# Minimum optical phonon frequency, formation energy, volume per atom and Poisson's ratio for a set of crystals of space group Cm

I ran SevenNet-0 calculations in SevenNet for 9 crystals of space group Cm, and the table below gives the minimum optical phonon frequency, formation energy, volume per atom and Poisson's ratio that came out of them.

```
crystal	min. optical phonon at Γ (cm⁻¹)	formation energy (eV/atom)	volume per atom (Å³)	Poisson's ratio
TiSiC2	113	-0.24	11.701	0.356
Mg5CuO6	103	-2.29	11.376	0.345
TaNbAsP	82	-0.74	17.011	0.339
Al2Ga2Sb3As	53	-0.22	28.295	0.328
Mg3In2GeO8	86	-2.11	12.140	0.326
Ga5InSb3As3	46	-0.21	27.721	0.320
Ga6SbAsP4	51	-0.34	22.424	0.317
Hf2Sn2SeS7	43	-0.96	24.150	0.285
In2Se2S	34	-0.53	30.373	0.239
```

Of all the crystals in the table, TiSiC2 has the highest Poisson's ratio, at 0.356, while In2Se2S has the lowest, at 0.239. The minimum optical phonon frequency and the Poisson's ratio broadly go together here, so that a higher minimum optical phonon frequency usually comes with a higher Poisson's ratio. Mg3In2GeO8 and TaNbAsP go against the trend. With a minimum optical phonon frequency of 86 cm⁻¹, Mg3In2GeO8 lies above TaNbAsP at 82 cm⁻¹, while its Poisson's ratio is lower, at 0.326 against 0.339. The mean Poisson's ratio is 0.295 for the 3 crystals that contain indium and 0.328 for all the others. Keep in mind that these calculations say nothing about whether every one of these crystals can be made, and some are known only on paper.